The data cover 9 crystals of space group P-3m1 that contain aluminium. For each one the table gives the c-axis Drude plasma energy and lattice parameter a. We calculated them with PBEsol, using Quantum ESPRESSO 7.5.

| crystal | c-axis Drude plasma energy (eV) | a (Å) |
|---|---|---|
| Al2Ni | 6.40 | 2.7782 |
| Al2Cu | 5.72 | 2.8407 |
| TiAl2 | 4.67 | 2.8593 |
| TiAl | 2.52 | 2.9239 |
| Al3CoRu2 | 5.33 | 4.1448 |
| Al2Ru3Si | 5.45 | 4.1612 |
| SrAl2Si2 | 1.43 | 4.1734 |
| YAl2Si2 | 1.72 | 4.1743 |
| TiAl2Ru3 | 4.13 | 4.2569 |

In most cases, the c-axis Drude plasma energy is lower where the lattice parameter a is larger. This is a tendency, not a rule. The trend does not hold for Al2Ru3Si and TiAl2. Lattice parameter a: 4.1612 Å for Al2Ru3Si, 2.8593 Å for TiAl2. C-axis Drude plasma energy: 5.45 eV for Al2Ru3Si, 4.67 eV for TiAl2. So Al2Ru3Si has the larger lattice parameter a, but its c-axis Drude plasma energy is higher. Likewise, TiAl2Ru3 has a larger lattice parameter a than SrAl2Si2, 4.2569 Å against 4.1734 Å, but a higher c-axis Drude plasma energy, 4.13 eV against 1.43 eV. The c-axis Drude plasma energy is highest for Al2Ni and lowest for SrAl2Si2. The values are 6.40 eV and 1.43 eV. Of the crystals listed, 3 contain silicon. On average their c-axis Drude plasma energy is 2.87 eV. The other crystals average 4.79 eV.